For 6 films that contain silicon, surface energy relative to the bulk and H2, minimum direct gap, ionisation energy and electron affinity were calculated with PBEsol using the unnamed plane-wave code. The results are tabulated below.

```
crystal	crystal structure	film	surface energy against bulk and H2 (J/m²)	minimum direct gap (eV)	ionisation energy (eV)	electron affinity (eV)
SiGe(10-10)	R-3m	4.6 Å, H-capped	0.34	1.94	5.0	3.085
Si2Ge3Sn(11-20)	P3m1	6.1 Å, H-capped	0.22	1.39	4.7	3.278
Si3Sn(11-20)	P3m1	10.0 Å, H-capped	0.12	1.52	4.5	3.461
SiSn(010)	Cm	6.3 Å, H-capped	0.25	1.19	4.7	3.481
Si2Sn(101)	I4_1/amd	4.0 Å, H-capped	0.22	1.28	4.7	3.547
SiGeSn2(11-20)	R3m	6.4 Å, H-capped	0.18	1.23	4.7	3.699
```

A larger minimum direct gap generally goes with a smaller electron affinity in this set. An exception: the minimum direct gap of Si3Sn(11-20) is larger than that of Si2Ge3Sn(11-20) (1.52 eV against 1.39 eV), whereas its electron affinity is larger (3.461 eV against 3.278 eV). The minimum direct gap ranges from 1.19 eV for SiSn(010) to 1.94 eV for SiGe(10-10).